# The bulk modulus and static permittivity of crystals of three elements

The table covers 12 crystals of three elements. For each one it lists the bulk modulus and static permittivity, as calculated in VASP with PBEsol.

| crystal | bulk modulus (GPa) | static relative permittivity |
|---|---|---|
| KSbF6 (Fm-3m) | 16.0 | 3 |
| BeSeO4 (I-4) | 29.8 | 5 |
| K2PtH6 (Fm-3m) | 17.9 | 6 |
| Cs2GeCl6 (Fm-3m) | 11.6 | 6 |
| Cu2SiO3 (Cmc2_1) | 66.4 | 8 |
| La2Br5Cl (Pm) | 32.2 | 10 |
| Sc2Si2O7 (C2/m) | 167.3 | 10 |
| YAl3O6 (R-3) | 169.6 | 11 |
| BaSiO3 (Amm2) | 95.9 | 12 |
| Mg4ZnO5 (I4/m) | 165.9 | 12 |
| YNbO4 (P2_1) | 148.4 | 25 |
| NaAsSe2 (R3m) | 44.9 | 59 |

- If we sort the table by bulk modulus, YAl3O6 comes out on top with 169.6 GPa and Cs2GeCl6 at the bottom with 11.6 GPa.
- You will see that bulk modulus and static permittivity tend to rise together: where the bulk modulus is higher, the static permittivity is mostly higher as well.
- A counterexample is Sc2Si2O7, which has a higher bulk modulus than NaAsSe2 (167.3 GPa against 44.9 GPa) and still a static permittivity that is lower (10 against 59).
- If we split the table, the 7 crystals that contain oxygen average 120.5 GPa in bulk modulus, and the rest average 24.5 GPa.